Calculated with r2SCAN in VASP 6.6.1, the band gaps of 9 crystals that contain fluorine are summarized in the following table. Each structure had been relaxed with PBEsol before the present calculations. Mean atomic masses were taken from the formulas and are not results of the calculations.

| crystal | structure | mean atomic mass (u) | band gap (eV) |
|---|---|---|---|
| LuTeF | R-3m | 107.19 | 0.632 |
| SnPbPF | Amm2 | 93.97 | 0.000 |
| CsF | rock salt | 75.95 | 6.166 |
| Rb2NiF6 | Fm-3m | 38.18 | 2.439 |
| PdF4 | I4_1md | 36.48 | 1.179 |
| K4ZrHfF12 | C2 | 36.34 | 6.579 |
| KF | rock salt | 29.05 | 6.964 |
| Li4AgF5 | I4/mmm | 23.06 | 0.890 |
| NaF | rock salt | 20.99 | 7.135 |

Among the crystals listed, the largest band gap is found for NaF, at 7.135 eV, while SnPbPF has the smallest, at 0.000 eV. With few exceptions, the band gap is smaller where the mean atomic mass is higher. One departure from this trend involves CsF and Li4AgF5: although the mean atomic mass of CsF is higher (75.95 u versus 23.06 u), its band gap, 6.166 eV, is larger than that of Li4AgF5, 0.890 eV. Although their mean atomic masses are almost equal, 36.48 u for PdF4 and 36.34 u for K4ZrHfF12, the band gaps differ markedly: 1.179 eV against 6.579 eV.